## Calculated maximum gap near the Fermi level, change in volume per atom and distance to the site's neighbours of point defects in crystals that contain tellurium

Calculations with r2SCAN in VASP 6.6.1 were carried out for 12 point defects in crystals that contain tellurium. The resulting maximum gap near the Fermi level, change in volume per atom and distance to the site's neighbours are summarized in the table.

| crystal | crystal structure | defect | max. gap near the Fermi level (eV) | change in volume (%) | mean distance to neighbours (Å) |
|---|---|---|---|---|---|
| Tl3SbTe3 | R3m | 16.7% Zn | 0.480 | 1.91 | 3.879 |
| CdPbTeSe | R3m | 25% Cl | 0.474 | -1.26 | 3.107 |
| GeSn2Te2Se | P3m1 | As-doped, cell of 24 atoms | 0.263 | -2.80 | 3.017 |
| Cd6Te2Se3S | P3m1 | Br-doped, cell of 36 atoms | 0.365 | 0.79 | 2.938 |
| HfCu2Te3 | C2/m | Ag-doped, cell of 24 atoms | 0.294 | 1.51 | 2.859 |
| MgCd4Te4Se | Cm | 8.33% Sb | 1.155 | -0.18 | 2.769 |
| MgZn2Te3 | P3m1 | Ag-doped, cell of 24 atoms | 1.661 | -0.73 | 2.755 |
| MgHgTeSe | P3m1 | 11.1% Al | 0.247 | 0.23 | 2.587 |
| Cd3TeSe2 | P3m1 | 25% P | 0.297 | -2.37 | 2.578 |
| ZnCdTe2 | P3m1 | 5.56% As | 1.237 | -1.63 | 2.475 |
| ZnCd3Te3Se | R3m | P-doped, cell of 32 atoms | 1.001 | -2.38 | 2.404 |
| KPTeH2O3 | Cm | As-doped, cell of 32 atoms | 2.466 | 1.29 | 1.737 |

Within this set, the change in volume per atom cannot be inferred from the distance to the site's neighbours, as no clear trend connects the two. A mean change in volume per atom of -1.14 % is obtained for the 7 crystals that contain selenium, and one of 0.47 % for the rest. The change in volume per atom of MgHgTeSe with 11.1% Al is 0.23 %, that of Cd3TeSe2 with 25% P is -2.37 %, although their distances to the site's neighbours are close, at 2.587 Å and 2.578 Å.